Volume per atom, effective electron mass and elastic constant C44 for a set of crystals of space group R-3

The table lists the volume per atom, effective electron mass and elastic constant C44 of 15 crystals of space group R-3, all calculated with PBE in VASP 6.6.1. Volumes from PBE are usually slightly larger than measured ones, which makes the densities slightly too low.

| crystal | volume per atom (Å³) | electron mass (mₑ) | C44 (GPa) |
|---|---|---|---|
| ZnPbCl6 | 25.819 | 0.57 | 16 |
| ZnSiCl6 | 21.540 | 0.53 | 14 |
| AlInS3 | 20.093 | 0.13 | 24 |
| KBiO3 | 17.963 | 0.48 | 16 |
| TaPb2BiO6 | 15.528 | 0.64 | 50 |
| CaSnO3 | 13.870 | 0.38 | 53 |
| CdSnO3 | 13.612 | 0.16 | 27 |
| CaSc2SnO6 | 13.549 | 0.66 | 54 |
| SiSn3O8 | 10.440 | 0.15 | 89 |
| ZnGeO3 | 10.348 | 0.21 | 19 |
| ScAlO3 | 10.304 | 2.67 | 101 |
| Li2NbVO6 | 10.096 | 0.57 | 104 |
| Li2NbAsO6 | 9.871 | 0.73 | 130 |
| Li2WGeO6 | 9.827 | 0.83 | 118 |
| ZnSiO3 | 9.347 | 0.33 | 20 |

Crystals with a larger volume per atom mostly had a lower elastic constant C44. The tendency did not hold for SiSn3O8 and ZnSiO3. SiSn3O8 had a volume per atom of 10.440 Å³ and an elastic constant C44 of 89 GPa, while ZnSiO3 had 9.347 Å³ and 20 GPa, so the larger volume per atom came with the higher elastic constant C44. For ZnGeO3 the volume per atom was 10.348 Å³ and the elastic constant C44 19 GPa. For ScAlO3 the volume per atom was almost the same, 10.304 Å³, while the elastic constant C44 was clearly different, 101 GPa.